Minimum direct gaps computed for crystals of space group C2/m

For 9 crystals of space group C2/m, the minimum direct gaps were calculated with TASK in VASP and are given in the table. Relaxation of the crystal structures had been carried out with r2SCAN in advance. The mean atomic mass is not a calculated result but follows from the formula.

| crystal | mean atomic mass (u) | minimum direct gap (eV) |
|---|---|---|
| ScAlN2 | 24.99 | 2.6 |
| TaCd2N3 | 74.63 | 1.9 |
| Mg2TaN3 | 45.26 | 2.3 |
| ScGaN2 | 35.67 | 2.3 |
| Ga2O3 | 37.49 | 4.2 |
| Ca2TaN3 | 50.52 | 2.3 |
| Y2Sc2InN5 | 45.26 | 2.1 |
| ScInN2 | 46.95 | 2.3 |
| TaZn2N3 | 58.96 | 1.7 |

Among the crystals listed, the minimum direct gap is largest for Ga2O3 at 4.2 eV and smallest for TaZn2N3 at 1.7 eV. A tendency is seen for the mean atomic mass to be lower in crystals whose minimum direct gap is larger. This does not hold for Ca2TaN3 and Y2Sc2InN5. The minimum direct gap of Ca2TaN3 is larger, 2.3 eV against 2.1 eV, while its mean atomic mass is higher, 50.52 u against 45.26 u. A mean minimum direct gap of 2.0 eV is found for the 4 crystals that contain tantalum, compared with 2.7 eV for the rest.